## Table of band gaps for crystals of space group P1

The band gaps shown for these 10 crystals of space group P1 come from LDA calculations run in VASP 6.6.1. Structural relaxation preceded these calculations and used r2SCAN. Mean atomic masses come from the chemical formulas, not from the calculations.

```
crystal	band gap (eV)	mean atomic mass (u)
Zr3HfO8	3.6	48
ZrHf3O8	3.7	63
AlGa3InBP6	1.1	46
CdCu2SnTe4	0.0	109
Si6Ge3Sn3N16	2.6	35
Al2GaInSbAs3	0.2	73
ZrTiV2O8	0.0	31
Cd12TeSeS10	0.5	78
Y5In3O12	3.0	49
Al2GaInSbP3	0.6	57
```

No clear link between the mean atomic mass and the band gap appears in these data. Averaged over the 4 crystals that contain oxygen, the band gap is 2.6 eV, against 0.8 eV for the rest.

Some of these crystals exist only on paper, and calculations of this kind do not show which of them can be made.